The table lists 13 crystals of space group Pmm2 with their density of states near the Fermi level and formation energy, calculated with PBE in the unnamed plane-wave code. The mean atomic mass is not a calculated result. It follows from the formula.

```
crystal,DOS within 0.2 eV of the Fermi level (states/eV per atom),formation energy (eV/atom),mean atomic mass (u)
CuAu5Sn2,0.29,-0.05,161
BaPd2BiSb,0.56,-0.72,136
Zr3Ta3Sb2,1.18,-0.19,133
InAg6Bi,0.31,0.00,121
AlAg6Sb,0.28,-0.01,99
In3Ni2Cu2Sn,0.50,-0.02,88
Zr2Pb2Br3N3,0.42,-0.51,88
NbWCN,0.12,-0.62,76
ZrHfMo2Si4,0.57,-0.35,72
BaSrSnPbO6,0.05,-1.87,65
Mg3Al2Pd3,0.34,-0.48,56
HfV3Si4,0.63,-0.31,55
HfTi3Si4,0.52,-0.49,54
```

Of all entries, the density of states near the Fermi level is highest for Zr3Ta3Sb2, at 1.18 states/eV per atom, and lowest for BaSrSnPbO6, at 0.05 states/eV per atom. Sorting by the formation energy gives no clear ordering of the density of states near the Fermi level. These results do not establish that every crystal listed can be made. Some have been described only on paper.